## Computed density and volume per atom for crystals of space group P-3m1 that contain tin

The table below lists the density and volume per atom of 8 crystals of space group P-3m1 that contain tin, all calculated with revPBE in SIESTA.

<table>
<tr><th>crystal</th><th>density (g/cm³)</th><th>volume per atom (Å³)</th></tr>
<tr><td>CuAu2Pt3Sn6</td><td>11.0</td><td>22.03</td></tr>
<tr><td>Ni3CuAu2Sn6</td><td>9.4</td><td>19.91</td></tr>
<tr><td>CuAu2Pd3Sn6</td><td>9.3</td><td>22.05</td></tr>
<tr><td>In3CuAu2Sn6</td><td>7.7</td><td>27.39</td></tr>
<tr><td>Ba3Hf2SnO9</td><td>7.6</td><td>15.11</td></tr>
<tr><td>Ba3HfSn2O9</td><td>7.1</td><td>15.14</td></tr>
<tr><td>Sr3Hf2SnO9</td><td>6.7</td><td>14.48</td></tr>
<tr><td>Si2Sn</td><td>3.8</td><td>25.57</td></tr>
</table>

The density does not follow the volume per atom in any recognisable way here. It is useful to keep in mind that density equals the mean atomic mass over the volume per atom. If the mass is given in u and the volume in Å³, a factor of 1.6605 converts the result to g/cm³. If we separate the 3 crystals that contain oxygen from the others, their mean volume per atom is 14.91 Å³ against 23.39 Å³. Of the crystals listed, In3CuAu2Sn6 has the largest volume per atom, 27.39 Å³, and Sr3Hf2SnO9 the smallest, 14.48 Å³.